### Table of refractive index and minimum direct gap for crystals that contain arsenic

Listed below are 8 crystals that contain arsenic with their refractive index and minimum direct gap. These are calculated values, obtained with PBEsol in VASP 6.6.1.

| crystal | structure | long-wavelength refractive index | minimum direct gap (eV) |
|---|---|---|---|
| YAlAs2 | P3m1 | 3.1 | 1.335 |
| NaLi2As | Heusler | 2.8 | 1.610 |
| BaNaCeAsO6 | F-43m | 2.3 | 1.745 |
| NaHgAs3O6 | R3 | 2.1 | 1.789 |
| Ba3As2O8 | R-3m | 1.9 | 4.483 |
| CsAsCl4 | Cmmm | 1.9 | 2.172 |
| Ca3AsPO8 | R3m | 1.8 | 4.368 |
| ScAsO4 | I-4 | 1.6 | 4.658 |

- At 3.1, the refractive index of YAlAs2 is the highest in the table. That of ScAsO4, at 1.6, is the lowest.
- There is a general tendency for the minimum direct gap to be smaller where the refractive index is higher.
- For Ba3As2O8 and Ca3AsPO8 the tendency is reversed. The refractive index is 1.9 for Ba3As2O8 and 1.8 for Ca3AsPO8, while the minimum direct gap is 4.483 eV and 4.368 eV, so that the minimum direct gap of Ba3As2O8 is larger despite its higher refractive index.
- The mean refractive index is 1.9 for the 5 crystals that contain oxygen, against 2.6 for the rest.